Using PET-OMat-S in UPET 0.3.1, we calculated the minimum optical phonon frequency, maximum zone-centre phonon frequency without LO shift, formation energy and mean nearest-neighbour distance of 12 crystals of four elements, and the results are listed below.

| crystal | structure | min. optical phonon at Γ (cm⁻¹) | max. phonon at Γ, no LO shift (cm⁻¹) | formation energy (eV/atom) | mean nearest-neighbour distance (Å) |
|---|---|---|---|---|---|
| Sc2AlGa2N5 | I4mm | -115.37 | 742.5 | -0.9982 | 2.0669 |
| CuPtIrRu | P4mm | 91.91 | 232.6 | -0.0315 | 2.6603 |
| ZrHfSiGe | Pmmm | 86.22 | 329.6 | -0.5167 | 2.7352 |
| ZrHfSiGe | P2_1/m | 102.38 | 371.7 | -0.7975 | 2.6377 |
| Ti3Mo3SiGe2 | P-62m | 115.03 | 441.3 | -0.5327 | 2.5795 |
| Ti2PtWSi4 | Pm | 64.91 | 413.0 | -0.4218 | 2.4884 |
| Ni2AsPS2 | P2_1 | 120.90 | 386.3 | -0.3508 | 2.2609 |
| CoPd3Si2Ge2 | Pm | 93.41 | 368.0 | -0.4310 | 2.4132 |
| InBAsP | Pmn2_1 | 61.22 | 655.1 | 0.0068 | 2.1414 |
| MgZn2SeS2 | I-4m2 | 71.14 | 349.9 | -0.9728 | 2.4123 |
| ZrHf3Si3Ge | Pm | 104.14 | 382.4 | -0.7930 | 2.6046 |
| Cd2Au3Pd2Si3 | P2/m | 16.14 | 360.4 | -0.1650 | 2.5929 |

No clear pattern connects maximum zone-centre phonon frequency without LO shift with formation energy across the table. A quick reading guide for the phonon table: frequencies listed as negative are imaginary, and any imaginary frequency shows that the structure is unstable in this form.